### Minimum direct gap and formation energy in a set of crystals of space group P-4m2 that contain oxygen

The minimum direct gap and formation energy shown here for 7 crystals of space group P-4m2 that contain oxygen were obtained by calculation, with AM05 as the method and SIESTA as the program. The mean atomic mass is not a calculated result. It follows directly from the formula.

```
crystal     minimum direct gap (eV)  mean atomic mass (u)  formation energy (eV/atom)
HfSiO4                         2.13                    45                       −2.68
HfTiO4                         2.41                    48                       −3.26
HfGeO4                         0.91                    53                       −2.37
Rb3K3Cu2O2                     0.18                    53                       −0.34
ZrHfO4                         4.25                    56                       −3.53
Rb3K3Ag2O2                     0.17                    62                       −0.56
Rb3K3Au2O2                     0.17                    80                       −0.68
```

No crystal in the table exceeds Rb3K3Cu2O2 in formation energy, which reaches −0.34 eV/atom there, and none falls below ZrHfO4, at −3.53 eV/atom. As a rule, though not a strict one, the crystals with a larger minimum direct gap are those with a lower formation energy. Rb3K3Cu2O2 does not fit this tendency: its minimum direct gap is larger than that of Rb3K3Au2O2 (0.18 eV against 0.17 eV), yet its formation energy is higher (−0.34 eV/atom against −0.68 eV/atom). The series Rb3K3Cu2O2 −0.34 eV/atom, Rb3K3Ag2O2 −0.56 eV/atom, Rb3K3Au2O2 −0.68 eV/atom replaces one element by the next one down its group, and the formation energy drops at every step. Among the crystals, 3 contain potassium. Their mean formation energy is −0.53 eV/atom, whereas that of the others is −2.96 eV/atom.